### Density of states near the Fermi level and Fermi velocity of crystals of three elements

Here are the density of states near the Fermi level and Fermi velocity of 8 crystals of three elements, as obtained from PBE+D3(BJ) calculations with GPAW.

```
crystal,structure,DOS within 0.2 eV of the Fermi level (states/eV per atom),mean Fermi velocity (×10⁵ m/s)
NbSbCl,P3m1,0.531,4.23
Al2BiSb,P4mm,0.193,4.67
ZrTiBr2,P3m1,0.603,1.84
TaSeS,R3m,0.742,2.79
SrAlSi,P-6m2,0.410,5.78
CoSO,P3m1,0.970,1.94
TaAsI,P3m1,0.686,4.09
SrCdSi,P-6m2,0.427,4.20
```

The extremes of the density of states near the Fermi level are CoSO at 0.970 states/eV per atom and Al2BiSb at 0.193 states/eV per atom. The Fermi velocity and the density of states near the Fermi level tend to move in opposite directions in this table. TaSeS and ZrTiBr2 go against this: the Fermi velocity of TaSeS is higher (2.79 ×10⁵ m/s against 1.84 ×10⁵ m/s), yet its density of states near the Fermi level is higher (0.742 states/eV per atom against 0.603 states/eV per atom).